# Formation energy and density for a set of crystals of two elements

The table lists the formation energy and density of 8 crystals of two elements, calculated with N12 in VASP. The mean atomic mass in the table is fixed by the formula of each crystal, so no calculation is needed for it.

```
crystal          formation energy (eV/atom)  density (g/cm³)  mean atomic mass (u)
AlN (wurtzite)                        -1.27             3.37                    20
GeN2 (Pa-3)                            0.26             6.65                    34
ZrO2 (fluorite)                       -3.38             6.37                    41
ZrO2 (I4_1/amd)                       -3.42             4.86                    41
ZrO2 (Pbcn)                           -3.40             5.60                    41
GaAs (Pa-3)                           -0.19             5.82                    72
In2Co (I4/mcm)                        -0.09             8.89                    96
InSb (Pmna)                            0.09             7.30                   118
```

With 8.89 g/cm³, the density of In2Co is the highest in the table. The density of AlN, 3.37 g/cm³, is the lowest. There is a general trend in the table. When the formation energy is higher, the density is in most cases higher as well. Compare AlN with ZrO2 (Pbcn): the formation energy is higher for AlN (-1.27 eV/atom) than for ZrO2 (Pbcn) (-3.40 eV/atom), while the density of AlN (3.37 g/cm³) is lower than that of ZrO2 (Pbcn) (5.60 g/cm³). This is an exception to the tendency.